**Table of density and mean nearest-neighbour distance: crystals of two elements**

For 11 crystals of two elements we calculated the density and mean nearest-neighbour distance with PBEsol in GPAW. The values are set out in the following table. Unlike the other columns, the mean atomic mass is fixed by the formula and not calculated.

```
crystal             density (g/cm³)  mean nearest-neighbour distance (Å)  mean atomic mass (u)
TaMo3 (P4/mmm)                12.30                                2.739                 117.2
TlF (CsCl type)               10.14                                2.875                 111.7
Mn3Al (Pm-3n)                  7.13                                2.302                  47.9
GeSn (Iba2)                    6.16                                2.579                  95.7
BAs (rock salt)                5.95                                2.287                  42.9
Ti2C (Fd-3m)                   4.58                                2.090                  35.9
Ti3Al (Cu3Au type)             4.41                                2.832                  42.6
Al5Ru (Amm2)                   4.36                                2.649                  39.3
Al3Cu (P6_3/mmc)               4.04                                2.733                  36.1
YB12 (Fm-3m)                   3.50                                1.794                  16.8
B2O3 (P3_121)                  2.55                                1.372                  13.9
```

The largest mean nearest-neighbour distance belongs to TlF (2.875 Å) and the smallest to B2O3 (1.372 Å). The data suggest that the mean atomic mass is generally higher for crystals with a larger mean nearest-neighbour distance. This does not hold for every pair. Ti3Al has the larger mean nearest-neighbour distance (2.832 Å against 2.579 Å for GeSn), yet its mean atomic mass is lower: 42.6 u against 95.7 u. Al3Cu and Mn3Al should be flagged as well. In spite of the larger mean nearest-neighbour distance of Al3Cu (2.733 Å, compared with 2.302 Å for Mn3Al), the mean atomic mass of Al3Cu is lower, at 36.1 u against 47.9 u.